Crystals of space group R3m: calculated minimum direct gaps

Listed below are the calculated minimum direct gaps of 15 crystals of space group R3m. The calculations were done with LDA (VWN) in FLEUR MaX-R8.1. All structures were taken from an earlier relaxation with rev-vdW-DF2. The mean atomic mass in the table is not a result of the calculations. It follows directly from the chemical formula.

| crystal | mean atomic mass (u) | minimum direct gap (eV) |
|---|---|---|
| GeSb2Se4 | 90.29 | 0.30 |
| Ge2Bi2Te5 | 133.47 | 0.35 |
| Bi2TeO2 | 115.51 | 0.38 |
| GeS | 52.34 | 0.44 |
| Ge2TeS | 76.23 | 0.58 |
| AuBiNCl | 113.85 | 0.58 |
| Ga2PF | 47.35 | 0.79 |
| CdSnS2 | 73.81 | 0.90 |
| WTe2 | 146.35 | 1.07 |
| BaSnPCl | 80.62 | 1.12 |
| ZnPbS2 | 84.17 | 1.52 |
| WSe2 | 113.93 | 1.60 |
| MgPbS2 | 73.91 | 1.62 |
| LaAgNCl | 74.06 | 2.18 |
| PbIBr | 138.00 | 2.22 |

For these crystals, the minimum direct gap and the mean atomic mass appear to vary independently of each other. The minimum direct gap is largest for PbIBr (2.22 eV) and smallest for GeSb2Se4 (0.30 eV).

Whether all of these crystals can be made is not something these calculations show, and some exist only on paper.